Crystals that contain copper, calculated mean nearest-neighbour distance, formation energy and density

Logged here are 9 crystals that contain copper with their mean nearest-neighbour distance, formation energy and density, computed at the PET-OMat-S level using UPET 0.3.1. Mean atomic masses are worked out from the formulae alone and are not part of the computed results.

```
crystal      structure  mean atomic mass (u)  mean nearest-neighbour distance (Å)  formation energy (eV/atom)  density (g/cm³)
CuAu3I4           R-3m                 145.3                                 2.94                       0.039            9.153
Zr10CuAuSn6      P-31m                 104.7                                 2.88                      -0.585            8.034
Cu3Te2            P4mm                  89.2                                 2.64                      -0.045            7.470
Ni2Cu3Ag3        P-6m2                  79.0                                 2.47                       0.273            8.914
Co5CuAg2          P3m1                  71.7                                 2.52                       0.243            9.284
Co3Ni2CuRh2       Fmm2                  70.4                                 2.53                       0.080            9.774
Mn9Cu3CN2        P-3m1                  48.3                                 2.07                      -0.108            7.190
InCu2BS4           I-4                  47.6                                 2.12                      -0.397            4.449
ScMn2CuS4       P4/mmm                  43.3                                 2.33                      -0.548            4.489
```

By and large, the density rises with the formation energy. Crystals whose formation energy is higher tend to have a density that is higher. It does not hold for Ni2Cu3Ag3 against Co3Ni2CuRh2: formation energy 0.273 eV/atom against 0.080 eV/atom, but density 8.914 g/cm³ against 9.774 g/cm³, so the density of Ni2Cu3Ag3 is lower. The highest density in the table belongs to Co3Ni2CuRh2 (9.774 g/cm³), and the lowest to InCu2BS4 (4.449 g/cm³).